Point defects in crystals that contain germanium: maximum shift of a host atom and outward shift of the neighbours

This table gives calculated maximum shift of a host atom and outward shift of the neighbours of 13 point defects in crystals that contain germanium. The calculations were done with PET-OMat-S in UPET 0.3.1.

| crystal | crystal structure | defect | max. shift of a host atom (Å) | mean outward shift of neighbours (Å) |
|---|---|---|---|---|
| Si5GeC4 | Cm | Si vacancy (site 5 of 5), cell of 29 atoms | 1.90 | 0.0 |
| Ge | P6_3/mmc | Ge vacancy (site 2 of 2), cell of 31 atoms | 0.46 | -0.2 |
| SiGeSn2O8 | I-4 | Sn vacancy (8-fold site), cell of 23 atoms | 0.39 | 0.1 |
| Ti2SiGe | P2/m | Si-on-Ti antisite, +1.5% biaxial strain in the (001) plane, cell of 24 atoms | 0.32 | 0.0 |
| VGe3 | Pm-3n | V-on-Ge antisite, cell of 32 atoms | 0.19 | -0.1 |
| Si4Ge3Sn | P3m1 | Si-on-Sn antisite, cell of 32 atoms | 0.19 | -0.2 |
| Ni4Si3Ge | Pm | Si vacancy (next to 6 Ni and 2 Si), cell of 31 atoms | 0.14 | 0.0 |
| Si8Ge5Sn | R3m | Sn-on-Ge antisite (site 1 of 5), cell of 42 atoms | 0.14 | 0.1 |
| NaLiAu2Ge2 | Imm2 | Na vacancy, cell of 23 atoms | 0.10 | 0.0 |
| Ti4Si3Ge | P2/m | Si vacancy (site 2 of 3), cell of 31 atoms | 0.09 | 0.0 |
| Ge3N4 | P6_3/m | N vacancy (site 1 of 2), cell of 41 atoms | 0.09 | -0.1 |
| Si5Ge3 | Pmm2 | Ge-on-Si antisite (next to 2 Ge and 2 Si), +1.5% biaxial strain in the (001) plane, cell of 32 atoms | 0.04 | 0.0 |
| MnFe2Ge | R-3m | Mn vacancy, cell of 31 atoms | 0.02 | 0.0 |

The table shows no clear relation between maximum shift of a host atom and outward shift of the neighbours. At 1.90 Å, the maximum shift of a host atom of the Si vacancy in Si5GeC4 is the largest in the table. At 0.02 Å, that of the Mn vacancy in MnFe2Ge is the smallest.